Using the chgnet package at the CHGNet 0.3.0 level, we have calculated the maximum zone-centre phonon frequency without LO shift and volume per atom of 18 crystals that contain arsenic, and the table below sets them side by side.

| crystal | structure | max. phonon at Γ, no LO shift (cm⁻¹) | volume per atom (Å³) |
|---|---|---|---|
| InAs | Pa-3 | 155.5 | 27.046 |
| AlInAs2 | P-4m2 | 263.3 | 26.287 |
| Al2SbAs | R3m | 264.7 | 26.256 |
| Ga2InAs3 | I-4m2 | 180.4 | 25.761 |
| Ga4SbAs3 | Pmm2 | 143.3 | 25.221 |
| YAs | rock salt | 108.1 | 24.754 |
| Ca2AuAs | Heusler | 141.0 | 24.290 |
| AlGa2As3 | Imm2 | 206.7 | 23.695 |
| Ga3As2P | I-4m2 | 226.3 | 22.570 |
| Al2AsP | P-4m2 | 321.6 | 22.073 |
| BaRu2As2 | I4/mmm | 166.7 | 21.921 |
| MnPbAsF | P4/nmm | 204.0 | 18.736 |
| NiAs | NiAs type | 194.0 | 14.370 |
| BAs | zinc blende | 477.5 | 14.230 |
| LuPb2AsO6 | P4/mmm | 798.7 | 13.732 |
| NbAsO4 | Cmcm | 742.5 | 13.570 |
| Mn2BiAsO6 | R3 | 614.3 | 13.403 |
| BAsO4 | I-4 | 872.8 | 11.996 |

The maximum zone-centre phonon frequency without LO shift ranges from 108.1 cm⁻¹ for YAs up to 872.8 cm⁻¹ for BAsO4. On the whole, crystals with a higher maximum zone-centre phonon frequency without LO shift tend to have a smaller volume per atom, although the trend is not without exceptions. The tendency does not hold for Al2SbAs and BaRu2As2. With a higher maximum zone-centre phonon frequency without LO shift (264.7 cm⁻¹ against 166.7 cm⁻¹), Al2SbAs still has a larger volume per atom (26.256 Å³ against 21.921 Å³).

We should keep in mind that such calculations say nothing about whether every one of these crystals can be made. Some of them are known only on paper.